## Volumes per atom of crystals that contain zinc

This table lists the volumes per atom of 13 crystals that contain zinc, calculated with PBEsol in VASP. Mean atomic masses are derived from the formulas and do not depend on the calculations.

| crystal | structure | volume per atom (Å³) | mean atomic mass (u) |
|---|---|---|---|
| ZnSnI6 | Fm-3m | 46.4 | 118.19 |
| ZnCd2Te3 | P-3m1 | 25.6 | 112.17 |
| LaZn | CsCl type | 25.1 | 102.14 |
| ZnTlBr3 | cubic perovskite | 27.2 | 101.89 |
| Sr2ZnAs2 | P-6m2 | 26.9 | 78.09 |
| Zn2SeS | P-4m2 | 20.8 | 60.45 |
| KZn | Fd-3m | 29.6 | 52.24 |
| Zn2PCl | R-3m | 17.7 | 49.30 |
| Zn2O | Pn-3m | 15.3 | 48.92 |
| ZnS | P1 | 19.6 | 48.72 |
| ZnS2 | Pa-3 | 17.0 | 43.17 |
| KZnF3 | cubic perovskite | 13.3 | 32.29 |
| NaLiZnS2 | P3m1 | 17.9 | 31.89 |

ZnSnI6 shows the largest volume per atom in the set, 46.4 Å³, while KZnF3 shows the smallest, 13.3 Å³. A higher mean atomic mass goes, for most of the crystals, with a larger volume per atom. LaZn and KZn run against the tendency: with a mean atomic mass of 102.14 u against 52.24 u, LaZn has the higher mean atomic mass, whereas its volume per atom, 25.1 Å³ against 29.6 Å³, is smaller.